Computed band gaps for crystals that contain barium

For 9 crystals that contain barium, we calculated the band gaps with HSE03, using VASP. The results are collected in the table below. The geometries used throughout were relaxed beforehand with LDA, a different method from the one used for the properties. Unlike the calculated values, the mean atomic mass comes from the formula rather than from the calculations.

```
crystal           structure  band gap (eV)  mean atomic mass (u)
BaAuTeF              P4/nmm           1.24                120.22
BaAgTeF              P4/nmm           2.45                 97.95
BaCuTeF              P4/nmm           1.62                 86.87
BaLiTeF              P4/nmm           3.21                 72.72
Ba2TiPbO6              Amm2           1.49                 62.57
BaSnO3     cubic perovskite           2.78                 60.81
Ba2TiSnO6             Fm-3m           4.56                 53.72
Ba2ZrTiO6              Amm2           4.00                 50.97
BaTiO3     cubic perovskite           3.03                 46.64
```

Broadly, where the band gap is larger, the mean atomic mass is lower. One departure concerns BaAgTeF and Ba2TiPbO6. With 2.45 eV, BaAgTeF has a larger band gap than Ba2TiPbO6 with 1.49 eV, but its mean atomic mass is higher: 97.95 u compared with 62.57 u. BaLiTeF and BaSnO3 form a further exception. At 3.21 eV, BaLiTeF has a larger band gap than BaSnO3, which reaches 2.78 eV. Its mean atomic mass, however, is higher than that of BaSnO3, with 72.72 u against 60.81 u. Looking at the band gap, the largest value belongs to Ba2TiSnO6 (4.56 eV) and the smallest to BaAuTeF (1.24 eV).